**Effective hole mass and band gap in a set of crystals that contain oxygen**

Here are 8 crystals that contain oxygen. The columns show effective hole mass and band gap. These are calculated values. The method is PBE, and the program is GPAW 26.7.0. A separate method was used for the structures. They were relaxed with PBEsol first.

| crystal | structure | hole mass (mₑ) | band gap (eV) |
|---|---|---|---|
| Li4SiO4 | Cmcm | 2.688 | 5.50 |
| LaLuO3 | P3m1 | 1.186 | 4.12 |
| TiSiO4 | P321 | 1.475 | 3.45 |
| Sc2AlGaO6 | P-6m2 | 1.161 | 3.25 |
| LiNb2HO6 | R3 | 1.748 | 3.01 |
| TiSi3O8 | Immm | 1.475 | 1.83 |
| Ba2TiPbO6 | Fm-3m | 1.151 | 1.60 |
| LaFeAs2O6 | R3m | 1.079 | 1.07 |

Li4SiO4 has the largest effective hole mass in the table, at 2.688 mₑ. LaFeAs2O6 has the smallest, at 1.079 mₑ. There is a trend here. Where the effective hole mass is larger, the band gap is mostly larger as well.

An exception is LiNb2HO6 compared with LaLuO3. Its effective hole mass is larger: 1.748 mₑ versus 1.186 mₑ. Its band gap is smaller: 3.01 eV versus 4.12 eV. 3 of the crystals contain silicon. Their mean effective hole mass is 1.879 mₑ. For the others it is 1.265 mₑ.